Crystals that contain titanium: Young's modulus, bulk modulus and Poisson's ratio

For each of 10 crystals that contain titanium, the table shows the Young's modulus, bulk modulus and Poisson's ratio. These figures were computed with PBEsol, using Quantum ESPRESSO 7.5.

```
crystal            Young's modulus (GPa)  bulk modulus (GPa)  Poisson's ratio
TiAlAu2 (Heusler)                  85.50              157.64           0.4096
TiNi2Sn (Heusler)                 113.94              175.28           0.3917
TiCdN2 (I-42d)                    125.06              150.38           0.3614
Li4ZrTiO6 (C2)                    190.50              120.52           0.2366
TiAl3Ru4 (Im-3m)                  279.14              224.41           0.2927
Ti3RuOs2 (P-3m1)                  338.43              256.62           0.2802
HfTi2B6 (R-3m)                    585.54              262.01           0.1275
Ti2VB6 (R-3m)                     594.15              275.53           0.1406
Ti2TaB6 (R-3m)                    600.43              285.25           0.1492
TiV2B6 (R-3m)                     603.22              286.88           0.1495
```

TiV2B6 has the highest bulk modulus in the table, 286.88 GPa. The lowest bulk modulus belongs to Li4ZrTiO6, at 120.52 GPa. Where the bulk modulus is higher, the Young's modulus is mostly higher too. Not every crystal fits. TiAlAu2 has the higher bulk modulus (157.64 GPa, against 120.52 GPa for Li4ZrTiO6) but the lower Young's modulus (85.50 GPa, against 190.50 GPa). Taken as a group, the 4 crystals that contain boron have a mean bulk modulus of 277.42 GPa. The remaining crystals have a mean of 180.81 GPa.